For 8 crystals of four elements we calculated the band gaps with B3LYP, using VASP 6.6.1, and collected the results in the table below. The atomic positions and cell shapes were taken from a prior relaxation with PBEsol. Unlike the other columns, the mean atomic mass does not come from the calculations but from the formula of each crystal.

```
crystal,structure,band gap (eV),mean atomic mass (u)
ScGaCu2O4,P-3m1,2.964,38.2
K2BiSbF12,Cmmm,5.516,39.8
KLaTiO4,P4/nmm,4.349,41.4
La2ScAlO6,Fm-3m,5.056,44.6
ScCuW2O8,C2/c,2.100,50.3
ZrTiPb2O6,P4mm,4.006,64.9
BaSrHf2O6,I-42m,5.844,67.8
HfSnPb2O6,P4mm,4.014,80.8
```

The band gap ranges from 2.100 eV for ScCuW2O8 to 5.844 eV for BaSrHf2O6. Within this set, there is no clear link between mean atomic mass and band gap. Of the crystals in the table, 3 contain scandium. Their band gap averages 3.373 eV, while the other crystals average 4.746 eV.

Whether all of these crystals can be made is not something these calculations show. A few of them exist only on paper.